# Table: volume per atom, band gap and density of crystals of space group P4_2/mnm

Below are 6 crystals of space group P4_2/mnm with their volume per atom, band gap and density. All values were calculated with SCAN+rVV10 in VASP.

| crystal | volume per atom (Å³) | band gap (eV) | density (g/cm³) |
|---|---|---|---|
| TiS2 | 19.5 | 0.0 | 3.19 |
| ZrO2 | 12.8 | 4.1 | 5.34 |
| TiO2 | 10.4 | 2.2 | 4.27 |
| TiSe2 | 22.5 | 0.0 | 5.06 |
| As | 19.8 | 0.0 | 6.27 |
| MgTe | 34.7 | 3.0 | 3.63 |

Comparing volume per atom with band gap across these crystals, I find no recognisable pattern. The 3 crystals that contain titanium have a mean band gap of 0.7 eV, compared with 2.4 eV for the rest.